Below are calculated formation energy, volume per atom and density for 8 crystals of space group Pmm2 that contain chlorine. The method throughout is PBEsol, and the code is VASP. The mean atomic mass is not a calculated result. It follows directly from the formula.

| crystal | mean atomic mass (u) | formation energy (eV/atom) | volume per atom (Å³) | density (g/cm³) |
|---|---|---|---|---|
| V2Sb2P3Cl3 | 54 | -0.219 | 21.5 | 4.2 |
| CaMgAsCl | 44 | -1.272 | 23.6 | 3.1 |
| CuAuICl | 106 | -0.117 | 25.4 | 6.9 |
| SrCdAsCl | 78 | -1.062 | 25.8 | 5.0 |
| Ca6As2IBr3Cl2 | 59 | -1.879 | 28.8 | 3.4 |
| CsGeI2Cl | 99 | -1.139 | 37.6 | 4.4 |
| Cs2Pb2Br3Cl3 | 103 | -1.470 | 38.1 | 4.5 |
| CsSnIBrCl | 99 | -1.288 | 40.1 | 4.1 |

Of all the entries, CuAuICl has the highest density, at 6.9 g/cm³, and CaMgAsCl has the lowest, at 3.1 g/cm³. Where the density is higher, the mean atomic mass is usually higher too.

For SrCdAsCl and CsGeI2Cl the rule breaks down. The density is 5.0 g/cm³ for SrCdAsCl and 4.4 g/cm³ for CsGeI2Cl, while the mean atomic mass is 78 u for SrCdAsCl and 99 u for CsGeI2Cl, so the mean atomic mass of SrCdAsCl is lower. It may look odd that CsGeI2Cl is less dense than SrCdAsCl while its atoms are heavier. The explanation is the volume per atom: 37.6 Å³ for CsGeI2Cl against 25.8 Å³ for SrCdAsCl. Since density is mean atomic mass over volume per atom, the extra room more than makes up for the heavier atoms. If we take only the 3 crystals that contain arsenic, the density averages 3.8 g/cm³. Over the remaining crystals it averages 4.8 g/cm³.